### Minimum direct gap and surface energy of films that contain titanium

I ran PBE calculations in Quantum ESPRESSO 7.5 for 9 films that contain titanium, and the table collects the resulting minimum direct gap and surface energy.

\begin{tabular}{lrrrr}
\hline
crystal & crystal structure & film & minimum direct gap (eV) & surface energy (J/m²) \\
\hline
HfTiC2(10-10) & R-3m & 3.7 Å & 0.495 & 2.821 \\
TiSi3C4(11-20) & P3m1 & 6.3 Å & 1.098 & 2.143 \\
Ti2N2O(010) & Cmc2\_1 & 6.1 Å & 2.095 & 1.326 \\
TiO2(001) & Pnma & 4.5 Å & 2.104 & 0.748 \\
TiGeO4(100) & Cmmm & 6.5 Å & 2.459 & 0.306 \\
TiWO5(100) & Pmn2\_1 & 5.7 Å & 2.481 & 0.576 \\
ZrTiO4(001) & P2\_12\_12 & 11.4 Å & 2.552 & 2.176 \\
HfTiO4(010) & P2\_1/m & 7.3 Å & 3.583 & 0.493 \\
K2TiF6(10-10) & P-3m1 & 10.1 Å & 4.826 & 0.169 \\
\hline
\end{tabular}

The minimum direct gap is largest for K2TiF6(10-10), with 4.826 eV, and smallest for HfTiC2(10-10), with 0.495 eV. On the whole, the surface energy goes down as the minimum direct gap goes up: where the minimum direct gap is larger, the surface energy is usually lower. An example that does not fit is ZrTiO4(001) against TiO2(001): 2.552 eV against 2.104 eV in minimum direct gap, but 2.176 J/m² against 0.748 J/m² in surface energy, so the surface energy of ZrTiO4(001) is higher.